For this comparison I took 17 crystals with the half-Heusler structure and calculated their density, Fermi velocity and lattice parameter a with r2SCAN, using the unnamed plane-wave code. No calculation lies behind the mean atomic mass. The formula fixes it.

<table>
<tr><th>crystal</th><th>density (g/cm³)</th><th>mean Fermi velocity (×10⁵ m/s)</th><th>mean atomic mass (u)</th><th>a (Å)</th></tr>
<tr><td>YHF</td><td>4.61</td><td>4.596</td><td>36.3</td><td>5.3925</td></tr>
<tr><td>NiSiC</td><td>5.20</td><td>4.883</td><td>32.9</td><td>5.0166</td></tr>
<tr><td>MgCuSn</td><td>5.82</td><td>10.221</td><td>68.9</td><td>6.1788</td></tr>
<tr><td>NiSiAs</td><td>5.97</td><td>6.266</td><td>53.9</td><td>5.6451</td></tr>
<tr><td>CuGeAs</td><td>6.63</td><td>5.141</td><td>70.4</td><td>5.9569</td></tr>
<tr><td>NiGeC</td><td>6.80</td><td>5.634</td><td>47.8</td><td>5.1929</td></tr>
<tr><td>YPdSn</td><td>7.21</td><td>3.162</td><td>104.7</td><td>6.6137</td></tr>
<tr><td>GaNiAs</td><td>7.37</td><td>6.957</td><td>67.8</td><td>5.6811</td></tr>
<tr><td>NiSnC</td><td>7.45</td><td>5.218</td><td>63.1</td><td>5.5269</td></tr>
<tr><td>NiPdSi</td><td>7.51</td><td>7.326</td><td>64.4</td><td>5.5500</td></tr>
<tr><td>NiSnSb</td><td>7.92</td><td>7.163</td><td>99.7</td><td>6.3074</td></tr>
<tr><td>InNiSn</td><td>8.27</td><td>9.975</td><td>97.4</td><td>6.1678</td></tr>
<tr><td>LaPtSn</td><td>9.29</td><td>1.719</td><td>150.9</td><td>6.8647</td></tr>
<tr><td>MnPtSn</td><td>10.24</td><td>6.808</td><td>122.9</td><td>6.2065</td></tr>
<tr><td>NiIrSi</td><td>11.11</td><td>3.728</td><td>93.0</td><td>5.5041</td></tr>
<tr><td>PdPtSi</td><td>11.89</td><td>6.802</td><td>109.9</td><td>5.6888</td></tr>
<tr><td>PtIrSi</td><td>15.41</td><td>11.042</td><td>138.5</td><td>5.6367</td></tr>
</table>

If I sort the table by density, PtIrSi comes out on top at 15.41 g/cm³ and YHF at the bottom at 4.61 g/cm³. Crystals with a higher density mostly turn out to have a higher mean atomic mass as well. The tendency does not hold for NiSnC compared with CuGeAs. Although the density of NiSnC is higher (7.45 g/cm³ against 6.63 g/cm³), its mean atomic mass, 63.1 u, is lower than the 70.4 u of CuGeAs. The atoms of CuGeAs are heavier on average, yet it is less dense than NiSnC. The reason is that they take up more room: 17.615 Å³ per atom against 14.069 Å³. Density is the mean atomic mass divided by the volume per atom, so the extra volume more than cancels the extra mass. I found another exception in NiGeC and MgCuSn. Although NiGeC has the higher density of the two, 6.80 g/cm³ versus 5.82 g/cm³, its mean atomic mass is lower: 47.8 u against 68.9 u for MgCuSn. I find the comparison between MgCuSn and NiGeC instructive. MgCuSn has the heavier atoms, but each takes up 19.658 Å³, against 11.669 Å³ in NiGeC. Since density is the mean atomic mass divided by the volume per atom, that larger volume is what makes MgCuSn the less dense crystal.